Below are 17 point defects in crystals that contain silicon. For each, the table gives maximum gap near the Fermi level and distance to the site's neighbours, calculated with PBE in GPAW 26.7.0.

```
crystal,crystal structure,defect,max. gap near the Fermi level (eV),mean distance to neighbours (Å)
Si3Ge5,P3m1,"Sb-doped, cell of 32 atoms",0.23,2.66
Si7Ge,C2/m,3.57% In,0.50,2.56
Si2GeC,I-42d,"Sb-doped, cell of 32 atoms",0.22,2.54
Si3Ge7,R3m,"Al-doped, cell of 40 atoms",0.29,2.48
Si5Ge3,Pm,8.33% As,0.30,2.47
Si2Ge,Cm,"Ga-doped, cell of 36 atoms",0.28,2.43
SiGe,Pm,"P-doped, cell of 32 atoms",0.24,2.41
VCoSi,half-Heusler,12.5% Ti,0.55,2.40
Hf2SiGeO8,I-4,"In-doped, cell of 24 atoms",3.64,2.30
SiGeN2O,Cm,"S-doped, cell of 30 atoms",2.31,2.28
Si3SnC4,R3m,"In-doped, cell of 32 atoms",0.44,2.15
Si2GeN4,I-42d,25% In,1.73,2.04
SiO2,P3_221,"Ag-doped, cell of 27 atoms",3.63,2.00
SiC,P6_3mc,"25% N, −1.5% biaxial strain in the (0001) plane",1.57,1.90
Si2Ge3SnN8,Pm,"V-doped, cell of 28 atoms",1.17,1.87
SiGeO4,C2,"F-doped, cell of 36 atoms",3.72,1.80
ZrHfSi2O8,I-4m2,25% Al,4.93,1.76
```

The largest distance to the site's neighbours belongs to Sb-doped Si3Ge5 (2.66 Å). The smallest distance to the site's neighbours belongs to ZrHfSi2O8 with 25% Al (1.76 Å). Distance to the site's neighbours and maximum gap near the Fermi level tend to move in opposite directions. Where the distance to the site's neighbours is larger, the maximum gap near the Fermi level is mostly smaller. Si7Ge with 3.57% In goes against this. Its distance to the site's neighbours is larger than that of P-doped SiGe, 2.56 Å against 2.41 Å. Yet its maximum gap near the Fermi level is larger: 0.50 eV against 0.24 eV. Split the table in two. The 5 crystals that contain oxygen average 2.03 Å in distance to the site's neighbours, the others 2.33 Å.